**The band gap and effective hole mass of crystals of space group R3**

For 6 crystals of space group R3, the following table gives the band gap and effective hole mass as calculated with PBE+D3(BJ) in GPAW 26.7.0. All calculations start from crystal structures relaxed with PBE. We did not calculate the mean atomic mass. It is simply worked out from the chemical formula. In general, PBE+D3(BJ) underestimates band gaps compared with measurements. These results do not show whether each crystal can be made. Some of them exist only on paper so far.

```
crystal,mean atomic mass (u),band gap (eV),hole mass (mₑ)
AlGa3O6,33.21,3.020,1.53
AlGaIn2S6,51.87,0.656,0.68
GaIn2BiO6,60.43,1.606,2.09
MgZn5O6,37.27,1.130,0.59
Lu2AlGaO6,54.26,4.026,2.40
GaInBi2O6,69.85,2.970,2.81
```

The effective hole mass and the mean atomic mass mostly go up together in this table: a larger effective hole mass usually comes with a higher mean atomic mass. AlGa3O6 goes against this: its effective hole mass is larger than that of AlGaIn2S6 (1.53 mₑ against 0.68 mₑ), yet its mean atomic mass is lower (33.21 u against 51.87 u). Of all the crystals in the table, GaInBi2O6 has the largest effective hole mass at 2.81 mₑ, while MgZn5O6 has the smallest effective hole mass at 0.59 mₑ.